### Elastic constant C11, Poisson's ratio, shear modulus and elastic constant C12 across crystals that contain gold

Let's look at 11 crystals that contain gold. We use SevenNet 0.13.0 with SevenNet-l3i5 to calculate their elastic constant C11, Poisson's ratio, shear modulus and elastic constant C12, and the table sums them up.

| crystal | C11 (GPa) | Poisson's ratio | shear modulus (GPa) | C12 (GPa) |
|---|---|---|---|---|
| CuAu2Ge3 (P-3m1) | 88 | 0.452 | 8.3 | 82.0 |
| InAuPdSn (P3m1) | 93 | 0.410 | 15.5 | 76.1 |
| LaAuO3 (cubic perovskite) | 369 | 0.407 | 42.0 | 134.3 |
| CaLiAlAu (F-43m) | 65 | 0.381 | 13.1 | 43.8 |
| Ni3AuSn2 (P6/mmm) | 172 | 0.361 | 36.6 | 112.8 |
| Ga2Au (antifluorite) | 76 | 0.471 | 4.0 | 65.7 |
| Al2Au (antifluorite) | 124 | 0.405 | 21.0 | 92.1 |
| MgAu (CsCl type) | 87 | 0.449 | 9.0 | 83.5 |
| Li2Zn2AgAu (P-6m2) | 98 | 0.413 | 11.9 | 73.1 |
| Mg2Zn2AgAu (P-6m2) | 116 | 0.424 | 10.3 | 94.5 |
| Cu7Au (P-6m2) | 196 | 0.404 | 32.0 | 147.6 |

If we scan the elastic constant C12 column, Cu7Au comes out on top and CaLiAlAu ends up at the bottom. If we compare any two crystals, the one with the higher elastic constant C12 most often has the higher elastic constant C11 as well. MgAu breaks this: its elastic constant C12 is 83.5 GPa against 73.1 GPa for Li2Zn2AgAu, so it has the higher elastic constant C12, yet its elastic constant C11 of 87 GPa is lower than the 98 GPa of Li2Zn2AgAu.